Single layers: ionisation energy and band gap

GPAW 26.7.0 calculations at the RPBE+D3 level gave the ionisation energy and band gap of 6 single layers shown in the table.

```
crystal    ionisation energy (eV)  band gap (eV)
AlBN2                       5.188          3.286
SbAsTe2Se                   4.832          0.734
AlBAs2                      5.027          1.266
AlBP2                       5.200          1.719
InTe                        5.377          1.516
SnSe2                       5.962          0.853
```

A clear trend of the ionisation energy with the band gap is not found for these crystals. The ionisation energy ranges from 4.832 eV for SbAsTe2Se to 5.962 eV for SnSe2.